For 9 point defects in crystals that contain oxygen, maximum gap near the Fermi level and maximum shift of a host atom were computed with PBEsol, using VASP 6.6.1, and are collected below.

```
crystal        crystal structure                                      defect  max. gap near the Fermi level (eV)  max. shift of a host atom (Å)
Hf4Si2GeSnO16              P-4m2            O interstitial, cell of 25 atoms                                2.62                           0.77
GaCuO2                  P6_3/mmc                 O vacancy, cell of 31 atoms                                1.28                           0.36
Mg2ZnO3                       Cc                Zn vacancy, cell of 35 atoms                                2.36                           0.31
SiGeSnO6                      P1            H interstitial, cell of 28 atoms                                2.52                           0.40
LaYNb2O8                      C2           La interstitial, cell of 25 atoms                                2.16                           0.40
SiGeO4                        P1  Si vacancy (site 2 of 2), cell of 23 atoms                                2.24                           0.43
InBiO3                       R32         In-on-Bi antisite, cell of 30 atoms                                1.53                           0.17
BaSrTiO4                    I4mm                Ba vacancy, cell of 34 atoms                                1.95                           0.14
Zn4SiGeO8                    I-4           Cu interstitial, cell of 29 atoms                                1.25                           1.20
```

For this set, maximum gap near the Fermi level shows no obvious dependence on maximum shift of a host atom. The O interstitial in Hf4Si2GeSnO16 has the largest maximum gap near the Fermi level of the set, 2.62 eV, while the smallest maximum gap near the Fermi level is that of the Cu interstitial in Zn4SiGeO8, 1.25 eV.